Below are work function, surface energy and band gap of 12 films that contain barium. None of the values is measured. They were computed in VASP with PBE.

| crystal | crystal structure | film | work function (eV) | surface energy (J/m²) | band gap (eV) |
|---|---|---|---|---|---|
| BaLi4N2(110) | I4_1/amd | 5.5 Å | 2.1 | 0.900 | 0.000 |
| Ba2InBi(110) | Amm2 | 3.6 Å | 2.5 | 0.382 | 0.000 |
| BaSrMg2(010) | Cm | 8.1 Å | 2.7 | 0.471 | 0.000 |
| BaSi2(11-20) | CdI2 type | 10.2 Å | 3.0 | 0.452 | 0.000 |
| BaSb2(010) | C2/m | 10.3 Å | 3.3 | 0.355 | 0.000 |
| BaCuSbF(100) | P4/nmm | 6.8 Å | 3.4 | 0.526 | 0.000 |
| BaAl4(100) | I4/mmm | 9.1 Å | 3.5 | 0.792 | 0.000 |
| BaNi2As2(001) | C2/m | 11.9 Å | 4.1 | 0.586 | 0.000 |
| BaRu2As2(101) | I4/mmm | 11.9 Å | 4.1 | 1.193 | 0.000 |
| BaPSe3(010) | P2_1/c | 16.3 Å | 4.3 | 0.375 | 0.000 |
| BaMnO3(11-20) | P6_3/mmc | 8.6 Å | 4.5 | 0.769 | 0.000 |
| BaAu2PbO4(010) | C2/m | 5.7 Å | 4.6 | 0.330 | 0.000 |

There is no clear pattern between the surface energy and the work function in this data. Ba2InBi(110) and BaPSe3(010) match closely in surface energy (0.382 J/m², 0.375 J/m²). They part clearly in work function (2.5 eV, 4.3 eV). BaRu2As2(101) has the highest surface energy in the table: 1.193 J/m². BaAu2PbO4(010) has the lowest: 0.330 J/m².